Computed volume per atom and elastic constant C11, crystals of two elements

Calculations with SevenNet-0 in SevenNet gave the volume per atom and elastic constant C11 shown below for 10 crystals of two elements.

\begin{tabular}{lrrr}
\hline
crystal & structure & volume per atom (Å³) & C11 (GPa) \\
\hline
ZrN & rock salt & 12.293 & 467.1 \\
V2Mo & P6\_3/mmc & 14.191 & 242.0 \\
SiGe & P3m1 & 21.871 & 111.2 \\
Fe13Sn3 & Pm-3m & 13.271 & 118.8 \\
SnTe & rock salt & 32.907 & 116.2 \\
K2O & antifluorite & 22.573 & 72.4 \\
TiAg3 & Cu3Au type & 17.649 & 109.3 \\
HgS & zinc blende & 27.143 & 50.9 \\
InCd3 & Cu3Au type & 24.433 & 35.2 \\
ThGd & CsCl type & 31.863 & 33.2 \\
\hline
\end{tabular}

Crystals with a larger volume per atom mostly have a lower elastic constant C11. Compare SnTe and K2O. The volume per atom is 32.907 Å³ for SnTe and 22.573 Å³ for K2O, and the elastic constant C11 is 116.2 GPa for SnTe and 72.4 GPa for K2O. The crystal with the larger volume per atom thus has the higher elastic constant C11, against the tendency.